## Table of transverse speed of sound and maximum zone-centre phonon frequency without LO shift for crystals that contain indium

For 8 crystals that contain indium I calculated the transverse speed of sound and maximum zone-centre phonon frequency without LO shift with PBEsol+D3(BJ) in SIESTA 5.4.2. The results are in the table that follows.

| crystal | transverse speed of sound (km/s) | max. phonon at Γ, no LO shift (cm⁻¹) |
|---|---|---|
| In3BP4 (P-43m) | 2.9 | 579.68 |
| In2O3 (R-3c) | 2.9 | 587.07 |
| AlIn5P6 (P3m1) | 2.7 | 441.89 |
| InP (wurtzite) | 2.6 | 339.74 |
| InP (zinc blende) | 2.5 | 310.55 |
| In3AsPN (Imm2) | 2.3 | 415.69 |
| InAs (zinc blende) | 2.2 | 222.00 |
| InAs (wurtzite) | 2.1 | 223.68 |

Sorting the table by transverse speed of sound puts most crystals in a similar order by maximum zone-centre phonon frequency without LO shift, so a higher transverse speed of sound usually means a higher maximum zone-centre phonon frequency without LO shift. An example against the trend: InP (wurtzite) has a higher transverse speed of sound than In3AsPN, 2.6 km/s compared with 2.3 km/s, and still a lower maximum zone-centre phonon frequency without LO shift, 339.74 cm⁻¹ compared with 415.69 cm⁻¹.